Shown below are 6 crystals that contain tin with their Poisson's ratio and elastic constant C11. All values were calculated with optB88-vdW using VASP.

```
crystal	structure	Poisson's ratio	C11 (GPa)
SiSn	wurtzite	0.2308	110
Sn2TeSe	R-3m	0.2447	83
SnO2	rutile	0.3010	222
CuPd2Sn	P4/mmm	0.3659	178
YSn3	Cu3Au type	0.3750	69
AuPd2Sn	P4/mmm	0.4190	177
```

No consistent pattern links the Poisson's ratio to the elastic constant C11 in these data. Of the crystals in the table, SnO2 has the highest elastic constant C11 at 222 GPa, and YSn3 has the lowest, at 69 GPa.